# Outward shift of the neighbours, maximum shift of a host atom and maximum atomic spin moment, calculated for point defects in crystals that contain sulfur

For each of 13 point defects in crystals that contain sulfur, the table gives the outward shift of the neighbours, maximum shift of a host atom and maximum atomic spin moment as calculated with PBEsol in GPAW 26.7.0.

\begin{tabular}{lrrrrr}
\hline
crystal & crystal structure & defect & mean outward shift of neighbours (Å) & max. shift of a host atom (Å) & max. spin moment of an atom (μB) \\
\hline
Na2S & antifluorite & Na vacancy, cell of 47 atoms & 0.2 & 0.21 & 0.064 \\
FePS3 & – & P-on-Fe antisite, sheet, cell of 30 atoms & 0.2 & 0.17 & 0.080 \\
TaCu3S4 & P-43m & Ta vacancy, cell of 31 atoms & -0.1 & 0.16 & 0.093 \\
Ga2SeS & – & Ga-on-Se antisite, sheet, cell of 32 atoms & 0.1 & 0.23 & 0.127 \\
LiAlS2 & R3m & Al vacancy, cell of 27 atoms & 0.0 & 1.72 & 0.253 \\
PbS & rock salt & S-on-Pb antisite, cell of 32 atoms & 0.0 & 0.29 & 0.449 \\
Na3TaS4 & P-43m & Ta vacancy, cell of 31 atoms & -0.5 & 0.52 & 0.631 \\
WSeS & – & W-on-S antisite, sheet, cell of 36 atoms & 0.0 & 0.09 & 1.157 \\
NaCrS2 & R-3m & S vacancy, cell of 27 atoms & 0.0 & 0.04 & 2.755 \\
Mn2SeS & R-3m & S vacancy, cell of 27 atoms & -0.2 & 0.18 & 3.927 \\
MnS & R-3m & S vacancy, cell of 27 atoms & -0.3 & 0.76 & 3.943 \\
MnCd4S5 & R3m & S vacancy (site 1 of 5), cell of 29 atoms & -0.4 & 0.68 & 4.200 \\
MnBiS2Cl & C2/m & S-on-Cl antisite, cell of 30 atoms & -0.1 & 0.41 & 4.222 \\
\hline
\end{tabular}

The largest maximum atomic spin moment belongs to the S-on-Cl antisite in MnBiS2Cl and the smallest maximum atomic spin moment to the Na vacancy in Na2S. As a tendency, a larger maximum atomic spin moment goes with a smaller outward shift of the neighbours. The S-on-Cl antisite in MnBiS2Cl and the Ta vacancy in Na3TaS4 run against this: the S-on-Cl antisite in MnBiS2Cl has the larger maximum atomic spin moment (4.222 μB against 0.631 μB), yet its outward shift of the neighbours is larger, -0.1 Å against -0.5 Å.